Formation energy, band gap, mean nearest-neighbour distance and density across crystals that contain tin

Here we turn to 6 crystals that contain tin. Their formation energy, band gap, mean nearest-neighbour distance and density, as calculated with AM05+SOC in VASP, are listed in the table that follows.

| crystal | formation energy (eV/atom) | band gap (eV) | mean nearest-neighbour distance (Å) | density (g/cm³) |
|---|---|---|---|---|
| MgAgSn (half-Heusler) | -0.1669 | 0.00 | 2.7917 | 6.218 |
| MgAuSn (half-Heusler) | -0.4535 | 0.00 | 2.7736 | 8.592 |
| MgZnSn (half-Heusler) | -0.0923 | 0.00 | 2.7560 | 5.368 |
| MgCuSn (half-Heusler) | -0.1673 | 0.00 | 2.6669 | 5.873 |
| Sn7C (P-43m) | 0.4053 | 0.00 | 2.4969 | 5.916 |
| SnC7 (P-43m) | 1.3319 | 1.22 | 1.7055 | 5.274 |

In most cases, a crystal with a larger mean nearest-neighbour distance has a lower formation energy, though this should be read as a tendency rather than a strict rule. Looking closely, MgAgSn and MgAuSn do not fit the pattern. The mean nearest-neighbour distance is 2.7917 Å for MgAgSn and 2.7736 Å for MgAuSn, while the formation energy is -0.1669 eV/atom for MgAgSn and -0.4535 eV/atom for MgAuSn, so the formation energy of MgAgSn is higher. Of the crystals in the table, MgAgSn has the largest mean nearest-neighbour distance, 2.7917 Å, and SnC7 the smallest, 1.7055 Å.